**On the surface energy and mean nearest-neighbour distance of films that contain silicon**

The 21 films that contain silicon in the following table are characterised by their surface energy and mean nearest-neighbour distance, each value being the result of a calculation with PET-OMAD-S in UPET.

| crystal | crystal structure | film | surface energy (J/m²) | mean nearest-neighbour distance (Å) |
|---|---|---|---|---|
| SnSiO4(100) | I-4 | 10.5 Å | 0.6 | 1.69 |
| LaSi2(100) | I4_1/amd | 10.7 Å | 0.8 | 2.57 |
| SrSi2(001) | P4_132 | 9.8 Å | 0.8 | 2.64 |
| SiGeO4(001) | P2_1/c | 4.7 Å | 1.0 | 1.65 |
| ZrSiO4(110) | I4_1/amd | 7.0 Å | 1.3 | 1.72 |
| Si3GeSn2C4(11-20) | P3m1 | 5.2 Å | 1.3 | 1.94 |
| TiPdSi2(100) | Pmn2_1 | 5.9 Å | 1.4 | 2.49 |
| YSi(100) | Cmcm | 8.6 Å | 1.5 | 2.66 |
| TiPtSiGe(100) | Pmn2_1 | 5.4 Å | 1.6 | 2.49 |
| Pt2Si(10-10) | P-62m | 22.5 Å | 1.7 | 2.41 |
| Pt2SiGe(010) | Pmc2_1 | 12.2 Å | 1.9 | 2.41 |
| MoSiGe(110) | I4mm | 4.6 Å | 1.9 | 2.52 |
| VWSi2Ge2(110) | P4/mmm | 9.1 Å | 2.0 | 2.54 |
| ZrTiSi2(100) | Pmn2_1 | 7.4 Å | 2.0 | 2.50 |
| TiWSi4(010) | Amm2 | 10.0 Å | 2.0 | 2.52 |
| CoNiSi2(100) | P2_1 | 8.9 Å | 2.1 | 2.25 |
| ZrSi(110) | Cmcm | 3.5 Å | 2.4 | 2.54 |
| HfPtSi(001) | Pnma | 7.6 Å | 2.4 | 2.53 |
| WMoSi4(100) | C2/m | 15.7 Å | 2.4 | 2.56 |
| Si2GeN4(010) | P2_1/m | 6.0 Å | 2.5 | 1.69 |
| IrSi(100) | Pnma | 8.3 Å | 2.8 | 2.39 |

The largest mean nearest-neighbour distance in the table belongs to YSi(100) and the smallest to SiGeO4(001), the two values being 2.66 Å and 1.65 Å. No clear connection between the surface energy and the mean nearest-neighbour distance can be made out in this table.